**Calculated band gap and formation energy of crystals of three elements**

For 16 crystals of three elements we calculated the band gap and formation energy with PBE+D3 in CP2K 2026.2, and the results are in the table below. The mean atomic mass in the table comes straight from the formula, not from the calculations.

```
crystal               band gap (eV)  mean atomic mass (u)  formation energy (eV/atom)
CaMgF4 (Cmmm)                   6.6                    23                       -3.66
Li3ClO (Pm-3m)                  5.1                    14                       -1.97
Li2ZnCl4 (spinel)               4.3                    32                       -1.68
LaLuO3 (P3m1)                   4.1                    72                       -3.41
As4S3O3 (C2)                    2.1                    44                       -0.57
KIO3 (R3m)                      1.8                    43                       -0.86
KInSe2 (I-42d)                  1.2                    78                       -0.96
In2Pb2O5 (Ima2)                 1.2                    80                       -1.27
GaIn3O6 (R3)                    1.1                    51                       -1.61
NaBiS2 (I4_1/amd)               0.7                    74                       -0.81
AlAuO2 (R-3m)                   0.0                    64                       -1.67
InB6P7 (Fmm2)                   0.0                    28                        0.11
Lu2BiP (R-3m)                   0.0                   147                       -1.19
ZnAlC (half-Heusler)            0.0                    35                        0.81
Zn4P2S (P4/mmm)                 0.0                    51                       -0.07
Ca2InGe (Fmmm)                  0.0                    67                       -0.58
```

On the whole, the band gap and the formation energy move in opposite directions: a larger band gap tends to come with a lower formation energy. The trend breaks for As4S3O3 and AlAuO2. As4S3O3 has a band gap of 2.1 eV and AlAuO2 one of 0.0 eV, yet the formation energy is -0.57 eV/atom for As4S3O3 and -1.67 eV/atom for AlAuO2, so higher for As4S3O3.

Averaged over the 3 crystals that contain zinc, the formation energy is -0.31 eV/atom. For the rest it is -1.42 eV/atom. ZnAlC comes out with the highest formation energy, at 0.81 eV/atom, while CaMgF4 has the lowest formation energy, at -3.66 eV/atom.